## Work function and surface energy in films with (10-10) faces from calculations

The table below gives the work function and surface energy for 9 films with (10-10) faces. All numbers come from r2SCAN calculations run in GPAW 26.7.0.

| crystal | crystal structure | film | work function (eV) | surface energy (J/m²) |
|---|---|---|---|---|
| Sr(10-10) | hcp | 10.8 Å | 2.575 | 0.38 |
| YGaPt(10-10) | P-62m | 18.9 Å | 3.288 | 1.56 |
| YMgTl(10-10) | P-62m | 19.4 Å | 3.427 | 1.27 |
| Ta2C(10-10) | CdI2 type | 5.4 Å | 3.667 | 3.73 |
| RhPb(10-10) | P6/mmm | 13.1 Å | 4.048 | 0.96 |
| HfReSi(10-10) | P-62m | 6.0 Å | 4.244 | 2.95 |
| Pd6Si2Ge(10-10) | P-62m | 17.0 Å | 4.653 | 1.48 |
| AlInAs2(10-10) | P-3m1 | 10.0 Å | 5.290 | 0.64 |
| Ir(10-10) | hcp | 9.4 Å | 5.587 | 2.38 |

Knowing the surface energy of a crystal in this table does not help much to guess its work function. Ta2C(10-10) has a surface energy of 3.73 J/m². This is the highest surface energy in the table. Sr(10-10) has the lowest surface energy, at 0.38 J/m².